Each row of the table is one of 7 films that contain nitrogen. The columns give the ionisation energy, band gap and surface energy from PBE calculations. GPAW 26.7.0 was used for all of them.

```
crystal,crystal structure,film,ionisation energy (eV),band gap (eV),surface energy (J/m²)
BN(110),zinc blende,12.8 Å,6.665,2.5,2.8
ZnSiN2(11-20),R3m,6.1 Å,5.635,1.4,1.0
CdSiN2(11-20),R3m,9.5 Å,5.021,0.3,0.2
MgSnN2(11-20),P-6m2,3.7 Å,4.777,0.3,1.0
Ti2N2O(010),Cmc2_1,12.1 Å,4.642,1.9,1.3
Y2Si3N4O3(100),P-42_1m,11.5 Å,4.542,1.7,2.4
YScInN3(11-20),P3m1,8.4 Å,3.588,0.8,2.0
```

The ionisation energy does not follow the band gap in any clear way. Neither rises nor falls with the other. Of all crystals in the table, BN(110) has the highest ionisation energy, at 6.665 eV. The lowest ionisation energy belongs to YScInN3(11-20), at 3.588 eV.